Calculated density of states near the Fermi level and maximum shift of a host atom for point defects in crystals that contain platinum

The density of states near the Fermi level and maximum shift of a host atom shown for the following 7 point defects in crystals that contain platinum were obtained by calculation, with LDA as the method and VASP 6.6.1 as the code.

| crystal | crystal structure | defect | DOS within 0.4 eV of the Fermi level (states/eV per atom) | max. shift of a host atom (Å) |
|---|---|---|---|---|
| Mg2PtSi | P6_3/mmc | Mg vacancy, cell of 31 atoms | 0.204 | 0.559 |
| NiPtSi2 | P4mm | Ni vacancy, cell of 31 atoms | 0.282 | 0.129 |
| TiPd2PtSi4 | Pm | Si-on-Pd antisite (11-fold site), cell of 32 atoms | 0.362 | 0.210 |
| ZrPtSi2 | Pmma | Zr vacancy, cell of 31 atoms | 0.488 | 0.537 |
| SrPt2 | cubic Laves | Pt vacancy, cell of 23 atoms | 0.541 | 0.075 |
| YPt2 | cubic Laves | Pt-on-Y antisite, cell of 24 atoms | 0.580 | 0.339 |
| Pt | R-3m | Pt interstitial, +2.4% biaxial strain in the (111) plane, cell of 28 atoms | 1.346 | 0.417 |

No clear trend links the maximum shift of a host atom to the density of states near the Fermi level in the data shown. On average, the density of states near the Fermi level is 0.334 states/eV per atom for the 4 crystals that contain silicon, and 0.822 states/eV per atom for the rest. Of all entries, the Mg vacancy in Mg2PtSi shows the lowest density of states near the Fermi level, 0.204 states/eV per atom, while the Pt interstitial in Pt shows the highest, 1.346 states/eV per atom.